# Computed band gap and net spin moment per atom for crystals of space group R3

Listed here are 10 crystals of space group R3 with their band gap and net spin moment per atom, calculated with PBE+U in GPAW 26.7.0. All structures were first relaxed with PBE.

```
crystal         band gap (eV)  net moment per atom (μB)
TiMn2SnO6               1.646                     0.000
HfMn2SnO6               2.181                     0.000
ZnCuSn2O6               0.000                     0.100
ScRu2BiO6               0.000                     0.179
CdFeCoSb2P6O24          1.288                     0.257
Fe3TeO6                 0.524                     0.400
TiFe3O6                 0.767                     0.400
MnCoSn2O6               0.151                     0.800
CrFe3O6                 2.044                     0.800
ScFe2BiO6               1.651                     1.000
```

We find no clear link between the net spin moment per atom and the band gap here.